Below are 13 crystals that contain lithium with their volume per atom and density, as calculated using UPET 0.3.1 with PET-MAD-S 1.6. No calculation is behind the mean atomic mass. It is fixed by the formula.

\begin{tabular}{lrrrr}
\hline
crystal & structure & volume per atom (Å³) & density (g/cm³) & mean atomic mass (u) \\
\hline
KLi3Tl2I3Br3 & Cm & 31.132 & 4.8 & 90.8 \\
Na2Li2AgBr2Cl3 & Imm2 & 21.574 & 3.3 & 43.4 \\
Li3PS4 & I-42m & 19.490 & 1.9 & 22.5 \\
LiCu4As2P & P4/mmm & 18.849 & 4.9 & 55.2 \\
LiGa3 & Cu3Au type & 16.332 & 5.5 & 54.0 \\
RbLiF2 & C2/c & 15.561 & 3.5 & 32.6 \\
Li6AsP & P-6m2 & 15.297 & 2.0 & 18.4 \\
LiCu3Si2 & P-3m1 & 14.171 & 5.0 & 42.3 \\
Li8S3O & Pm-3m & 13.302 & 1.7 & 14.0 \\
Li2Mg2Pb2O5 & P-3m1 & 11.888 & 7.1 & 50.6 \\
Li2VBiO6 & R3 & 10.937 & 5.6 & 37.0 \\
CaLi2SiO4 & I-42m & 10.188 & 3.0 & 18.3 \\
LiBC5 & Amm2 & 8.812 & 2.1 & 11.1 \\
\hline
\end{tabular}

The highest density in the table belongs to Li2Mg2Pb2O5 (7.1 g/cm³), the lowest to Li8S3O (1.7 g/cm³). Crystals with a higher mean atomic mass mostly have a higher density as well, though not in every case. Compare KLi3Tl2I3Br3 with Li2VBiO6. The mean atomic mass of KLi3Tl2I3Br3 is higher (90.8 u against 37.0 u), yet its density (4.8 g/cm³) is lower than that of Li2VBiO6 (5.6 g/cm³). Why is KLi3Tl2I3Br3 less dense than Li2VBiO6 when its atoms are heavier? Each atom takes up more room, 31.132 Å³ against 10.937 Å³, and that accounts for it.